This table covers 7 crystals that contain yttrium. Their volume per atom, density, band gap and effective electron mass were calculated with PBE+D3(BJ) using VASP 6.6.1.

```
crystal,structure,volume per atom (Å³),density (g/cm³),band gap (eV),electron mass (mₑ)
YBr3,C2/m,34.453,3.960,3.61,1.0
YTaBr5Cl3,P1,31.195,4.129,1.36,1.9
YAlO3,P3m1,12.041,4.520,2.84,0.4
YTaBr8,P2,32.530,4.641,1.41,1.7
Y3InSe3S3,R3m,25.510,4.652,1.38,0.6
Y2TeSeO,R3m,22.400,5.936,0.38,0.5
KYTaBiO6,P4mm,15.034,6.781,1.54,0.5
```

Between YAlO3, at 12.041 Å³, and YBr3, at 34.453 Å³, lie all other volumes per atom of the table. In most cases, a crystal whose volume per atom is larger also has a larger effective electron mass. YBr3 runs against this tendency: its volume per atom of 34.453 Å³ is larger than that of YTaBr5Cl3 (31.195 Å³), yet its effective electron mass, 1.0 mₑ, is smaller than the 1.9 mₑ of YTaBr5Cl3. Among the 3 crystals that contain oxygen, the volume per atom averages 16.492 Å³. The remaining crystals average 30.922 Å³. Measured band gaps are usually larger than those calculated with PBE+D3(BJ).